# Table of effective hole mass and mean nearest-neighbour distance for crystals of space group R-3

Listed here are 13 crystals of space group R-3 with their effective hole mass and mean nearest-neighbour distance. I obtained every value from PBE calculations run in CP2K.

```
crystal    hole mass (mₑ)  mean nearest-neighbour distance (Å)
La2FeBiO6             0.9                                 2.16
La2ScAlO6             1.0                                 2.05
MgCdC2S6              1.0                                 1.91
YScB2O6               1.7                                 1.56
YAlO3                 1.8                                 1.99
SnPbB2O6              1.9                                 1.58
MgSnO3                2.0                                 2.07
ZrTiZn2O6             2.0                                 1.98
MgHfB2O6              2.0                                 1.54
HfAg2MoO6             2.1                                 2.05
Y6MoO12               2.3                                 2.11
AgNbO3                2.4                                 2.02
SiSn3O8               2.8                                 1.93
```

The effective hole mass ranges from 0.9 mₑ for La2FeBiO6 to 2.8 mₑ for SiSn3O8. In this set, knowing the mean nearest-neighbour distance of a crystal tells little about its effective hole mass.

With mean nearest-neighbour distance values of 1.91 Å and 1.93 Å, MgCdC2S6 and SiSn3O8 are almost equal in this respect, yet their effective hole mass differs clearly: 1.0 mₑ against 2.8 mₑ. Among the 3 entries that contain tin, the effective hole mass averages 2.2 mₑ. The remaining crystals average 1.7 mₑ.